For 10 crystals of space group R-3m the table gives volume per atom and density of states near the Fermi level, each value calculated at the PBEsol level with the unnamed code.

```
crystal     volume per atom (Å³)  DOS within 0.2 eV of the Fermi level (states/eV per atom)
GaTlSe2                   23.552                                                      0.089
InAuSe2                   21.564                                                      0.508
Ag4Se3                    20.052                                                      0.615
Li5Cd2                    17.689                                                      0.433
In2Co3P2                  14.963                                                      0.937
Mn2GaCo4Pb                12.376                                                      0.467
Mn2GaCo4Sn                12.015                                                      0.445
ZrAlC2                    11.301                                                      0.580
Mn2GaCo4Ge                11.223                                                      0.409
Ni2Cu3                    10.853                                                      0.678
```

As far as this table goes, the density of states near the Fermi level and the volume per atom have no clear connection. Of all the crystals here, the density of states near the Fermi level is highest for In2Co3P2 (0.937 states/eV per atom) and lowest for GaTlSe2 (0.089 states/eV per atom). Take Mn2GaCo4Ge 0.409 states/eV per atom, Mn2GaCo4Sn 0.445 states/eV per atom, Mn2GaCo4Pb 0.467 states/eV per atom: only one element changes, down its group, and the density of states near the Fermi level climbs steadily along the way. Of the crystals here, 4 contain gallium. Their mean density of states near the Fermi level is 0.352 states/eV per atom, against 0.625 states/eV per atom for the others.